# Minimum optical phonon frequency and Poisson's ratio for a set of crystals that contain platinum

Here we collect calculated minimum optical phonon frequency and Poisson's ratio for 19 crystals that contain platinum. The calculations used EAM and were run in LAMMPS.

\begin{tabular}{lrrr}
\hline
crystal & structure & min. optical phonon at Γ (cm⁻¹) & Poisson's ratio \\
\hline
Fe2Co3Cu2Pt7 & P4mm & 29.84 & 0.3735 \\
Fe5Pd4Pt & P4/mmm & 46.20 & 0.3596 \\
PdPt3 & R-3m & 52.52 & 0.3921 \\
CoPt & NiAs type & 55.86 & 0.3706 \\
Fe2NiPt & R3m & 60.02 & 0.3680 \\
Ni2PdPt & R3m & 65.35 & 0.3591 \\
FeNiPdPt & R3m & 65.36 & 0.3572 \\
Fe2Co2NiPt & Amm2 & 68.77 & 0.3488 \\
Pd3Pt5 & I4/mmm & 72.42 & 0.3920 \\
TiPdPt2 & P4mm & 75.07 & 0.3903 \\
FeCoPt & P3m1 & 75.55 & 0.3746 \\
Fe3Co4Pt & P4/mmm & 81.17 & 0.3411 \\
Fe2Ni3Pt3 & P-4m2 & 87.27 & 0.3754 \\
FePd3Pt4 & P-4m2 & 87.69 & 0.3774 \\
Fe3Co3Pt2 & Pmmm & 90.41 & 0.3909 \\
Fe6AgPt & P4/mmm & 97.37 & 0.3933 \\
AgPt3 & Cu3Au type & 103.60 & 0.3839 \\
Co2NiPt & C2/m & 104.96 & 0.3655 \\
AlCoNiPt & Pmmm & 130.74 & 0.3672 \\
\hline
\end{tabular}

Looking at the minimum optical phonon frequency column, the largest value is 130.74 cm⁻¹ for AlCoNiPt and the smallest is 29.84 cm⁻¹ for Fe2Co3Cu2Pt7. We see no clear trend connecting the minimum optical phonon frequency to the Poisson's ratio here.